**Comparison of films that contain sulfur by calculated minimum direct gap, electron affinity and ionisation energy**

Listed below are the minimum direct gap, electron affinity and ionisation energy of 6 films that contain sulfur, as calculated with PBE+D3 in GPAW. The calculations were carried out on structures that had already been relaxed with r2SCAN.

```
crystal         crystal structure    film  minimum direct gap (eV)  electron affinity (eV)  ionisation energy (eV)
CdHgSeS(11-20)                R3m   8.6 Å                      1.1                    4.55                    5.64
SnS2(001)                   Fd-3m  10.4 Å                      1.0                    5.01                    5.97
KBiS2(10-10)                 R-3m   4.8 Å                      0.5                    3.30                    3.76
AlGaS3(001)                  C2/m   6.8 Å                      2.3                    4.59                    6.65
BiSI(010)                    Pnma   4.2 Å                      2.3                    3.80                    6.07
AgGaS2(110)                 I-42d   4.1 Å                      2.8                    3.67                    6.27
```

In most cases, the minimum direct gap is larger where the ionisation energy is higher. The tendency does not hold for SnS2(001) and CdHgSeS(11-20). With an ionisation energy of 5.97 eV, SnS2(001) exceeds CdHgSeS(11-20) (5.64 eV), but its minimum direct gap, 1.0 eV, is smaller than that of CdHgSeS(11-20), 1.1 eV. The minimum direct gap is largest for AgGaS2(110) (2.8 eV) and smallest for KBiS2(10-10) (0.5 eV).